We have now completed PBEsol calculations in VASP 6.6.1 for 9 films with (101) faces, and the table below gives the resulting density of states near the Fermi level and work function for each of them.

<table>
<tr><th>crystal</th><th>crystal structure</th><th>film</th><th>DOS within 0.2 eV of the Fermi level (states/eV per atom)</th><th>work function (eV)</th></tr>
<tr><td>Zn2Hg3(101)</td><td>–</td><td>12 Å, Zn at the surface</td><td>0.24</td><td>4.37</td></tr>
<tr><td>AgAu(101)</td><td>P4/mmm</td><td>11.7 Å</td><td>0.29</td><td>4.89</td></tr>
<tr><td>YB2C2(101)</td><td>P4/mbm</td><td>5.8 Å</td><td>0.34</td><td>3.51</td></tr>
<tr><td>Al4CuPt(101)</td><td>P4/mmm</td><td>13.4 Å</td><td>0.40</td><td>4.33</td></tr>
<tr><td>W2B(101)</td><td>I4/mcm</td><td>7.2 Å</td><td>0.56</td><td>4.39</td></tr>
<tr><td>MnSn2(101)</td><td>I4/mcm</td><td>4.1 Å</td><td>0.69</td><td>4.31</td></tr>
<tr><td>CsFe2As2(101)</td><td>I4/mmm</td><td>7.2 Å</td><td>0.84</td><td>3.57</td></tr>
<tr><td>FeBi2(101)</td><td>I4/mcm</td><td>10.9 Å</td><td>0.96</td><td>4.02</td></tr>
<tr><td>CoMo2(101)</td><td>I4/mcm</td><td>5.5 Å</td><td>1.38</td><td>4.61</td></tr>
</table>

Among these crystals, AgAu(101) has the largest work function, at 4.89 eV, while YB2C2(101) has the smallest, at 3.51 eV. We see no clear relation between the work function and the density of states near the Fermi level in this table.